Crystals of space group I-4m2 and their band gap and effective electron mass

The table holds 9 crystals of space group I-4m2. It lists their band gap and effective electron mass. CP2K 2026.2 was used to compute these with PBE. The structures used here come from a relaxation with PBEsol.

\begin{tabular}{lrr}
\hline
crystal & band gap (eV) & electron mass (mₑ) \\
\hline
Ga2InAs2P & 0.4 & 0.031 \\
La3Ti2N3O4 & 1.0 & 0.425 \\
HfSi2GeO8 & 1.5 & 0.376 \\
Al2Ga5InN8 & 1.8 & 0.190 \\
MnZn2S3 & 2.0 & 0.555 \\
HfSi2SnO8 & 2.8 & 0.426 \\
Al2InB5N8 & 3.1 & 0.487 \\
Hf2GeSnO8 & 3.3 & 0.434 \\
Hf2TiSiO8 & 3.8 & 1.702 \\
\hline
\end{tabular}

Crystals with a larger effective electron mass mostly have a larger band gap as well. This is a tendency, not a strict rule. An exception: La3Ti2N3O4 has an effective electron mass of 0.425 mₑ, above the 0.190 mₑ of Al2Ga5InN8. Its band gap, 1.0 eV, is smaller than the 1.8 eV of Al2Ga5InN8. Compare also MnZn2S3 with Hf2GeSnO8. The effective electron mass is larger for MnZn2S3, at 0.555 mₑ against 0.434 mₑ. The band gap does not follow. For MnZn2S3 it is 2.0 eV, and for Hf2GeSnO8 it is 3.3 eV, so it is smaller for MnZn2S3. Among the crystals here, 3 contain silicon. For these, the effective electron mass averages 0.835 mₑ. For all others it averages 0.354 mₑ. A similar effective electron mass does not mean a similar band gap. La3Ti2N3O4 and HfSi2SnO8 show this. Their effective electron masses are 0.425 mₑ and 0.426 mₑ, their band gaps 1.0 eV and 2.8 eV.